All entries are calculated values: the maximum atomic spin moment and mean nearest-neighbour distance of 7 crystals that contain cerium, computed with LDA using GPAW 26.7.0.

| crystal | structure | max. spin moment of an atom (μB) | mean nearest-neighbour distance (Å) |
|---|---|---|---|
| CeB3C3 | R3m | 0.00 | 1.66 |
| CeB6 | Pm-3m | 0.51 | 1.81 |
| CeIr3B | Pm-3m | 0.05 | 2.27 |
| CsCeO2 | P4/mmm | 0.21 | 2.42 |
| CeCu2Ge2 | I4/mmm | 0.43 | 2.54 |
| CeTe | rock salt | 0.69 | 3.09 |
| CeTe | CsCl type | 0.87 | 3.25 |

Among these crystals, CeTe (CsCl type) has the largest mean nearest-neighbour distance (3.25 Å) and CeB3C3 the smallest mean nearest-neighbour distance (1.66 Å). A larger maximum atomic spin moment is, for most entries, accompanied by a larger mean nearest-neighbour distance. One exception concerns CeB6 and CsCeO2. The maximum atomic spin moment is larger for CeB6 (0.51 μB) than for CsCeO2 (0.21 μB), whereas the mean nearest-neighbour distance is smaller for CeB6 (1.81 Å) than for CsCeO2 (2.42 Å).